Gathered in the table are 7 films that contain hafnium, together with their work function and density of states near the Fermi level as calculated with GPAW using RPBE. The geometries entering these calculations stem from an earlier relaxation with PBEsol.

```
crystal             crystal structure                     film  work function (eV)  DOS within 0.2 eV of the Fermi level (states/eV per atom)
Hf3Ni5Pd2Si5(110)                   –  10 Å, Pd at the surface                4.46                                                       0.72
HfCo2Si2(100)                  I4/mmm                    7.4 Å                4.44                                                       0.96
Zr2Hf2ZnCd(110)                     –   9 Å, Cd at the surface                4.04                                                       0.92
HfTiCu2Ge2(100)                  I4mm                    3.7 Å                3.95                                                       0.88
Hf2Ti3W5C10(11-20)                  –   8 Å, Hf at the surface                3.83                                                       0.47
HfN(10-10)                  NiAs type                    8.1 Å                3.61                                                       0.33
HfTiN2(110)                    P4/mmm                    6.6 Å                2.27                                                       0.42
```

In most of these crystals a higher density of states near the Fermi level is matched by a larger work function, although this holds as a tendency rather than a rule. One pair that goes against it is Zr2Hf2ZnCd(110) and Hf3Ni5Pd2Si5(110). Although Zr2Hf2ZnCd(110) has the higher density of states near the Fermi level, 0.92 states/eV per atom compared with 0.72 states/eV per atom, its work function of 4.04 eV is smaller than the 4.46 eV of Hf3Ni5Pd2Si5(110). At one end of the range of densities of states near the Fermi level stands HfCo2Si2(100) with 0.96 states/eV per atom, at the other HfN(10-10) with 0.33 states/eV per atom.